**The effective electron mass, effective hole mass and mean nearest-neighbour distance of crystals that contain tin**

The table lists the effective electron mass, effective hole mass and mean nearest-neighbour distance of 8 crystals that contain tin. The values were calculated with PBE+D3(BJ) in VASP 6.6.1.

| crystal | structure | electron mass (mₑ) | hole mass (mₑ) | mean nearest-neighbour distance (Å) |
|---|---|---|---|---|
| Zn3CdSn2O6 | Pmm2 | 1.575 | 0.6 | 2.033 |
| MgSnO2 | Cm | 0.448 | 1.0 | 2.055 |
| ZnSn5O6 | Cm | 0.311 | 0.7 | 2.141 |
| CaSnO2 | P4mm | 0.405 | 1.0 | 2.216 |
| GeSnSeS3 | P3m1 | 0.380 | 0.6 | 2.534 |
| Sn3Se2S4 | P-1 | 0.350 | 0.7 | 2.608 |
| Sn5Se9S | P3m1 | 0.270 | 0.7 | 2.713 |
| SnPbI4 | P2/m | 0.311 | 0.7 | 3.199 |

The mean nearest-neighbour distance ranges from 2.033 Å for Zn3CdSn2O6 to 3.199 Å for SnPbI4. The table shows a tendency. The larger the mean nearest-neighbour distance, the smaller the effective electron mass, in most cases. Compare GeSnSeS3 and ZnSn5O6. The mean nearest-neighbour distance is 2.534 Å for GeSnSeS3 and 2.141 Å for ZnSn5O6. The effective electron mass is 0.380 mₑ for GeSnSeS3 and 0.311 mₑ for ZnSn5O6. So GeSnSeS3 has the larger mean nearest-neighbour distance but the larger effective electron mass. With a mean nearest-neighbour distance of 2.033 Å, Zn3CdSn2O6 is close to MgSnO2 at 2.055 Å. Yet the effective electron mass of Zn3CdSn2O6 is 1.575 mₑ, against 0.448 mₑ for MgSnO2.